What follows is a table of 7 crystals of space group R3 that contain nitrogen. The mean nearest-neighbour distance and band gap given for each were calculated in VASP 6.6.1 with r2SCAN.

```
crystal	mean nearest-neighbour distance (Å)	band gap (eV)
Al5BN6	1.761	5.128
Ga5BN6	1.790	2.768
Sc2Ga3InN6	1.992	2.245
AlIn5N6	2.043	0.626
In5BN6	1.913	0.449
TaWMoN3	2.192	0.000
Ge4P7N	2.133	0.000
```

Consider the series Al5BN6 5.128 eV, Ga5BN6 2.768 eV, In5BN6 0.449 eV. One element is replaced by the next one down its group, and each time the band gap decreases. As a broad tendency, the crystals with the larger band gap are those with the smaller mean nearest-neighbour distance, but the tendency admits exceptions. The tendency does not hold for Sc2Ga3InN6 and In5BN6. Here the crystal with the larger band gap, Sc2Ga3InN6 (2.245 eV against 0.449 eV), has the larger mean nearest-neighbour distance: 1.992 Å against 1.913 Å. It is useful to split the table. The 3 crystals that contain boron average 2.782 eV in band gap, while the others average 0.718 eV.